Below are surface energy, mean nearest-neighbour distance and electron affinity for 10 films with (11-20) faces. The values were computed with r2SCAN, using the unnamed plane-wave code.

```
crystal	crystal structure	film	surface energy (J/m²)	mean nearest-neighbour distance (Å)	electron affinity (eV)
AlGaPN(11-20)	R3m	5.1 Å	0.79	1.91	4.6
Si2GeC(11-20)	P3m1	8.6 Å	0.32	2.05	4.5
ScInO3(11-20)	R3c	8.2 Å	1.55	2.05	4.2
ZnBe3Te2S2(11-20)	R3m	5.8 Å	0.42	2.20	3.9
RbPb2AsBr2(11-20)	P-6m2	6.4 Å	0.32	3.04	3.8
MgZnO2(11-20)	R-3m	7.5 Å	2.11	2.04	3.7
HfMoN2(11-20)	P-6m2	4.5 Å	1.68	2.05	3.5
Al2O3(11-20)	R-3c	4.8 Å	2.16	1.80	3.3
YAlO3(11-20)	R-3c	8.0 Å	1.51	1.93	2.1
NaLiCl2(11-20)	R-3m	7.5 Å	0.33	2.45	1.3
```

The mean nearest-neighbour distance of RbPb2AsBr2(11-20), 3.04 Å, is the largest in the table. That of Al2O3(11-20), 1.80 Å, is the smallest. In most cases, the larger the mean nearest-neighbour distance, the lower the surface energy.

Against the tendency: mean nearest-neighbour distance 2.05 Å for HfMoN2(11-20) and 1.91 Å for AlGaPN(11-20), surface energy 1.68 J/m² and 0.79 J/m². The surface energy of HfMoN2(11-20) is thus higher despite its larger mean nearest-neighbour distance. A further exception is ZnBe3Te2S2(11-20). Its mean nearest-neighbour distance of 2.20 Å is larger than that of Si2GeC(11-20) (2.05 Å), but its surface energy of 0.42 J/m² is higher than the 0.32 J/m² of Si2GeC(11-20). For Si2GeC(11-20) and MgZnO2(11-20), mean nearest-neighbour distance is almost the same (2.05 Å, 2.04 Å), while surface energy is clearly not (0.32 J/m², 2.11 J/m²).